For 8 point defects in crystals that contain titanium I have computed the density of states near the Fermi level and distance to the site's neighbours with PBE, using Quantum ESPRESSO 7.5. The results are collected in the table below.

```
crystal      crystal structure                                           defect  DOS within 0.4 eV of the Fermi level (states/eV per atom)  mean distance to neighbours (Å)
TiO                      P-62m                       Zr-doped, cell of 36 atoms                                                       0.20                            2.178
Sr2TiRuO6               P4/mmm                                          16.7% N                                                       0.28                            1.908
Ti3Ta3Al2C4               P3m1                                         11.1% Hf                                                       0.32                            2.257
TiN                  rock salt                                          12.5% S                                                       0.34                            2.357
Ti4AlN5                   R-3m                                            20% O                                                       0.34                            2.217
Ti5C2N3                 I4/mmm                                            20% W                                                       0.41                            2.157
HfTiC                      R3m  25% P, +0.5% biaxial strain in the (0001) plane                                                       0.66                            2.395
Ti3Sb                    Pm-3n                                            25% P                                                       1.27                            2.723
```

- No crystal in the table exceeds Ti3Sb with 25% P in distance to the site's neighbours (2.723 Å), and none falls below Sr2TiRuO6 with 16.7% N (1.908 Å).
- By and large, density of states near the Fermi level and distance to the site's neighbours move in the same direction in this table.
- I note an exception in Ti5C2N3 with 20% W and Ti3Ta3Al2C4 with 11.1% Hf. Although Ti5C2N3 with 20% W has a higher density of states near the Fermi level (0.41 states/eV per atom) than Ti3Ta3Al2C4 with 11.1% Hf (0.32 states/eV per atom), its distance to the site's neighbours of 2.157 Å is smaller than the 2.257 Å found for Ti3Ta3Al2C4 with 11.1% Hf.